## Formation energy, volume per atom and density of crystals of three elements, calculated values

The following table gives the formation energy, volume per atom and density for 7 crystals of three elements. These values come from r2SCAN calculations carried out in VASP 6.6.1. The column of mean atomic mass is determined by the formula, not by the calculations.

| crystal | formation energy (eV/atom) | volume per atom (Å³) | mean atomic mass (u) | density (g/cm³) |
|---|---|---|---|---|
| Hf8C3N3 (Cm) | -1.371 | 13.63 | 107.57 | 13.10 |
| Ga4InSb5 (Cm) | -0.225 | 30.07 | 100.25 | 5.54 |
| LaZn3Si2 (P6/mmm) | -0.171 | 18.12 | 65.20 | 5.97 |
| VPb2O4 (I4/mmm) | -1.821 | 13.55 | 75.62 | 9.26 |
| La3GaBr3 (Pm-3m) | -1.719 | 33.01 | 103.74 | 5.22 |
| Cd2TeS (Pmn2_1) | -0.654 | 29.94 | 96.12 | 5.33 |
| Mg3AsP (Cmme) | -0.622 | 22.33 | 35.76 | 2.66 |

The volume per atom is largest for La3GaBr3 (33.01 Å³) and smallest for VPb2O4 (13.55 Å³). The density mostly decreases as the volume per atom increases. The trend does not hold for Ga4InSb5 and Mg3AsP. Although the volume per atom of Ga4InSb5 is larger (30.07 Å³ compared with 22.33 Å³), its density is higher, at 5.54 g/cm³ against 2.66 g/cm³. Although Ga4InSb5 has the larger volume per atom, its mean atomic mass of 100.25 u, compared with 35.76 u for Mg3AsP, gives it the higher density.